### Computed values of maximum atomic spin moment and work function for films with (10-10) faces

For 6 films with (10-10) faces, the maximum atomic spin moment and work function were calculated with PBEsol using CP2K. The results are collected in the following table. The geometries were not relaxed in these calculations but taken from an earlier relaxation with PBE.

| crystal | crystal structure | film | max. spin moment of an atom (μB) | work function (eV) |
|---|---|---|---|---|
| Fe2Ni(10-10) | P-3m1 | 3.5 Å | 3.1 | 3.9 |
| Cr3GeSb2(10-10) | – | 10 Å, Ge at the surface | 3.5 | 4.4 |
| Cr3Sb2P(10-10) | – | 10 Å, P at the surface | 3.7 | 4.5 |
| Cr3Sb2As(10-10) | – | 10 Å, As at the surface | 3.7 | 4.8 |
| CrSb(10-10) | – | 10 Å, Sb at the surface | 3.7 | 4.8 |
| CrTe(10-10) | NiAs type | 7.1 Å | 4.3 | 4.5 |

The largest maximum atomic spin moment in the table belongs to CrTe(10-10), at 4.3 μB. The smallest belongs to Fe2Ni(10-10), at 3.1 μB. On the whole, the work function is larger where the maximum atomic spin moment is larger, though the tendency is not strict. CrTe(10-10) and Cr3Sb2As(10-10) run against this tendency. CrTe(10-10) has the larger maximum atomic spin moment of the two (4.3 μB against 3.7 μB), yet its work function is smaller (4.5 eV against 4.8 eV).